Listed here are 13 crystals that contain nitrogen together with their band gap, volume per atom and formation energy. The values were computed with MS0 in VASP. The mean atomic mass in the table is not a result of the calculations. It follows directly from the chemical formula.

```
crystal	structure	band gap (eV)	mean atomic mass (u)	volume per atom (Å³)	formation energy (eV/atom)
TaVN2	P-6	0.000	65	10.5	-1.10
LaZrN2	R-3m	0.000	65	14.5	-1.65
ZrHfN2O	I4mm	2.140	63	17.4	-2.35
CsZn4AsN2	P4/mmm	0.000	62	17.6	0.10
Ga2In2AsN3	R3m	0.000	61	16.2	-0.03
HfTiN2O	I4mm	1.485	54	15.6	-2.22
Nb4CN3	Cmmm	0.000	53	10.8	-0.88
YZrN2	R-3m	0.000	52	13.1	-1.86
Zr2N2O	I4/mmm	2.053	45	17.7	-2.32
Ti2N2O	Cmc2_1	2.465	28	16.5	-1.95
SiN	Pnnm	2.248	21	12.5	-0.91
Si2N2O	Cmc2_1	5.708	20	11.9	-1.73
CN	Pnnm	4.814	13	6.1	0.34
```

In general, the mean atomic mass is lower where the band gap is larger. One departure from this concerns ZrHfN2O and YZrN2. Although the band gap of ZrHfN2O is larger, at 2.140 eV against 0.000 eV, its mean atomic mass is higher, at 63 u against 52 u. Of the crystals listed, 5 contain oxygen. Their mean band gap is 2.770 eV, while that of the others is 0.883 eV.